For this report I calculated the mean nearest-neighbour distance and surface energy of 11 films that contain nitrogen with PET-MAD-S 1.6, using UPET 0.3.1, and the results are collected in the table.

```
crystal          crystal structure    film  mean nearest-neighbour distance (Å)  surface energy (J/m²)
Mg2SiSnN4(100)                 I-4   7.1 Å                                 1.85                  3.141
ScAlN2(10-10)                 R-3m   3.5 Å                                 1.94                  2.442
AlN(110)                 rock salt  10.1 Å                                 1.96                  3.436
WMoN2(11-20)                  P3m1   8.8 Å                                 1.98                  1.358
YAl2InN4(11-20)                R3m   6.3 Å                                 2.01                  1.714
ZrTi4N5(100)                  C2/m  13.1 Å                                 2.05                  2.797
Ga3As2N(100)                  Imm2   3.8 Å                                 2.05                  0.453
Ta2CN(100)                    Imm2   4.5 Å                                 2.09                  3.366
ScInN2(11-20)                 R-3m   9.9 Å                                 2.16                  2.330
Zr3TiN2(010)                  Amm2   7.7 Å                                 2.16                  2.377
ScN(110)                 rock salt  14.2 Å                                 2.16                  3.049
```

Comparing the surface energy with the mean nearest-neighbour distance, I did not see a consistent pattern in these crystals.